Calculations with MACE-MPA-0 in MACE have given us the volume per atom and density of 10 crystals of space group P6_3mc, which are set out in the table below. The column for mean atomic mass is derived from the formulas alone and required no calculation.

| crystal | volume per atom (Å³) | density (g/cm³) | mean atomic mass (u) |
|---|---|---|---|
| ZnCd2Te3 | 34.406 | 5.413 | 112.17 |
| LiAlPI | 26.943 | 2.955 | 47.95 |
| ZnSe | 23.778 | 5.040 | 72.18 |
| CaGe2 | 23.709 | 4.327 | 61.78 |
| ZnS | 20.236 | 3.998 | 48.72 |
| Ge3C | 16.921 | 5.640 | 57.48 |
| NbInC2 | 15.830 | 6.077 | 57.94 |
| ZnO | 12.423 | 5.439 | 40.69 |
| MoN | 9.948 | 9.178 | 54.98 |
| WMoB4 | 9.321 | 9.591 | 53.84 |

As the volume per atom becomes larger, the density generally becomes lower, though a few crystals may depart from this pattern. Against this trend, ZnCd2Te3 combines a larger volume per atom than ZnS (34.406 Å³ versus 20.236 Å³) with a density that is higher (5.413 g/cm³ versus 3.998 g/cm³). Although ZnCd2Te3 has the larger volume per atom, it is the denser of the two because its atoms are heavier on average, with a mean atomic mass of 112.17 u against 48.72 u for ZnS. Since density is the mean atomic mass divided by the volume per atom, this difference in mass accounts for the result.